Using r2SCAN as implemented in GPAW 26.7.0, we computed the density and band gap of 9 crystals that contain selenium. The table below summarizes these values.

```
crystal          structure  density (g/cm³)  band gap (eV)
CdSe             NiAs type            6.845          0.539
ScRhSe        half-Heusler            6.744          0.000
TlMo6Se8               R-3            7.038          0.000
SiSe2                I-42d            3.912          2.824
Hg4TeSeS2               Cm            7.597          0.000
MgHgTeSe              Pmm2            5.745          0.890
Cd2Hg2Te2SeS          Pmm2            6.594          0.189
PbSe             rock salt            8.092          0.623
Mg2Hg2SeS3            P3m1            5.112          0.967
```

There is a broad tendency for the band gap to be smaller in crystals whose density is higher. An exception is PbSe: its density is higher than that of ScRhSe (8.092 g/cm³ against 6.744 g/cm³), yet its band gap is larger (0.623 eV against 0.000 eV). Of all the entries, PbSe reaches the highest density, 8.092 g/cm³, whereas SiSe2 shows the lowest, 3.912 g/cm³.